# Calculated mean nearest-neighbour distance, formation energy and band gap of crystals of space group Immm that contain oxygen

For 10 crystals of space group Immm that contain oxygen, the table gives the mean nearest-neighbour distance, formation energy and band gap as calculated with PBE in the unnamed code. The column of mean atomic mass is derived from the formula rather than calculated.

| crystal | mean atomic mass (u) | mean nearest-neighbour distance (Å) | formation energy (eV/atom) | band gap (eV) |
|---|---|---|---|---|
| TiSi3O8 | 22 | 1.796 | -2.63 | 1.8 |
| TiV3O8 | 27 | 1.923 | -2.49 | 0.0 |
| Mg3Cu2O5 | 28 | 2.116 | -1.72 | 0.0 |
| HfSi3O8 | 33 | 1.818 | -2.64 | 3.6 |
| HfTiSi2O8 | 34 | 1.853 | -2.79 | 1.4 |
| Zr2TiO6 | 36 | 2.137 | -3.12 | 1.7 |
| Mg3Cd2O5 | 38 | 2.162 | -1.95 | 1.3 |
| HfGe3O8 | 44 | 1.929 | -1.98 | 1.3 |
| Zr2HfO6 | 51 | 2.209 | -3.36 | 3.4 |
| HfSn3O8 | 55 | 2.093 | -2.05 | 1.5 |

As a tendency, crystals whose formation energy is higher have a smaller band gap. A counterexample is TiSi3O8, whose formation energy of -2.63 eV/atom is higher than the -2.79 eV/atom of HfTiSi2O8, while its band gap, 1.8 eV, is larger than the 1.4 eV found for HfTiSi2O8. The band gap follows no single direction in the series HfSi3O8 3.6 eV, HfGe3O8 1.3 eV, HfSn3O8 1.5 eV, where one element moves down its group.